We calculated the band gap and net spin moment per atom of 9 crystals that contain manganese with HSE06, using VASP, and collected the results in the table below. Before these calculations, all structures were relaxed with PBE. The mean atomic mass is not a calculated result. It follows directly from the formula.

\begin{tabular}{lrrr}
\hline
crystal & band gap (eV) & mean atomic mass (u) & net moment per atom (μB) \\
\hline
MgMn3F8 (Immm) & 4.926 & 28.43 & 0.417 \\
LiMnO2 (P-1) & 3.630 & 23.47 & 0.000 \\
HfMn2SnO6 (R3) & 3.321 & 50.31 & 0.000 \\
Li2MnFeAs2O8 (Pmc2\_1) & 2.437 & 28.75 & 0.643 \\
Ba3SrMn4O12 (P-3m1) & 2.186 & 45.57 & 0.600 \\
V2MnO6 (C2/m) & 2.145 & 28.09 & 0.556 \\
MnCdTe2 (P-3m1) & 0.000 & 105.64 & 1.250 \\
Mn2TeO (P3m1) & 0.000 & 63.37 & 2.336 \\
MnCdTe2 (P4/mmm) & 0.000 & 105.64 & 1.217 \\
\hline
\end{tabular}

Among the 3 crystals that contain tellurium, the mean net spin moment per atom comes to 1.601 μB. The other crystals reach a mean of 0.369 μB. As a rule of thumb for this table, the larger the net spin moment per atom, the smaller the band gap, although the trend is not strict. One exception is Li2MnFeAs2O8 compared with V2MnO6: Li2MnFeAs2O8 has the larger net spin moment per atom of the two (0.643 μB against 0.556 μB), yet its band gap is larger (2.437 eV against 2.145 eV). Not every crystal here is known to be makeable. Calculations like these cannot show that, and some exist only on paper.